# Crystals that contain oxygen and their calculated effective electron mass and transverse speed of sound

Listed below are the effective electron mass and transverse speed of sound of 17 crystals that contain oxygen. The values were calculated with Quantum ESPRESSO at the PBEsol level.

<table>
<tr><th>crystal</th><th>structure</th><th>electron mass (mₑ)</th><th>transverse speed of sound (km/s)</th></tr>
<tr><td>NbAlO4</td><td>P2/c</td><td>1.3</td><td>4.237</td></tr>
<tr><td>TaNbIn2O8</td><td>P2</td><td>1.2</td><td>3.055</td></tr>
<tr><td>RbBrO3</td><td>R3m</td><td>0.7</td><td>1.816</td></tr>
<tr><td>MgAlInO4</td><td>R3m</td><td>0.3</td><td>3.701</td></tr>
<tr><td>MgGa4CdO8</td><td>F-43m</td><td>0.2</td><td>3.305</td></tr>
<tr><td>Rb2O</td><td>antifluorite</td><td>0.3</td><td>1.549</td></tr>
<tr><td>Ti2N2O</td><td>Cmc2_1</td><td>0.9</td><td>3.132</td></tr>
<tr><td>Si2As2O</td><td>Cmc2_1</td><td>0.4</td><td>2.837</td></tr>
<tr><td>ScInCu2O4</td><td>P-3m1</td><td>0.5</td><td>2.742</td></tr>
<tr><td>Na2TaNbO6</td><td>Fm-3m</td><td>0.4</td><td>4.471</td></tr>
<tr><td>HfGeO4</td><td>P2/c</td><td>0.5</td><td>2.794</td></tr>
<tr><td>In2O3</td><td>R-3c</td><td>0.2</td><td>2.950</td></tr>
<tr><td>LiCo2AgO4</td><td>C2/m</td><td>0.9</td><td>2.107</td></tr>
<tr><td>ZrSnO3</td><td>cubic perovskite</td><td>0.2</td><td>3.563</td></tr>
<tr><td>AlCuO2</td><td>R-3m</td><td>0.7</td><td>4.029</td></tr>
<tr><td>Na6SO5</td><td>P3</td><td>0.6</td><td>2.351</td></tr>
<tr><td>ZnAl2O4</td><td>spinel</td><td>0.3</td><td>4.741</td></tr>
</table>

With 4.741 km/s, the transverse speed of sound of ZnAl2O4 is the highest in the set. The lowest transverse speed of sound, 1.549 km/s, is calculated for Rb2O. The effective electron masses are not ordered in any evident manner by the transverse speeds of sound. The 4 crystals that contain aluminium show a mean transverse speed of sound of 4.177 km/s, compared with 2.821 km/s for the remaining ones.